## Minimum direct gap and mean nearest-neighbour distance across crystals that contain tellurium

For 12 crystals that contain tellurium, the minimum direct gap and mean nearest-neighbour distance were calculated with PBEsol. The calculations were run in VASP, and the results are collected in the table below.

| crystal | structure | minimum direct gap (eV) | mean nearest-neighbour distance (Å) |
|---|---|---|---|
| TaCu3Te2Se2 | Cmm2 | 1.61 | 2.4700 |
| Mg5TeSe4 | Imm2 | 1.84 | 2.5899 |
| Mg7PbTe2Se6 | Amm2 | 1.96 | 2.6161 |
| Zn2HgTe3 | I-4m2 | 0.39 | 2.6655 |
| Cd2Pb2TeS3 | R3m | 0.70 | 2.6791 |
| Mg2Hg2Te3Se | Fmm2 | 0.54 | 2.6870 |
| Cd4Sn2Te3Se3 | P3m1 | 0.33 | 2.7459 |
| Li3GaPbTe4 | P-43m | 0.70 | 2.7606 |
| Sc2Sb2Te5Se | Cm | 0.59 | 2.8458 |
| PbTe | rock salt | 0.65 | 3.2210 |
| Ba3Te2Se | P-6m2 | 1.96 | 3.4066 |
| CsKTe | half-Heusler | 2.25 | 3.6827 |

Knowing the minimum direct gap of a crystal in this table says little about its mean nearest-neighbour distance. The mean nearest-neighbour distance ranges from 2.4700 Å for TaCu3Te2Se2 to 3.6827 Å for CsKTe.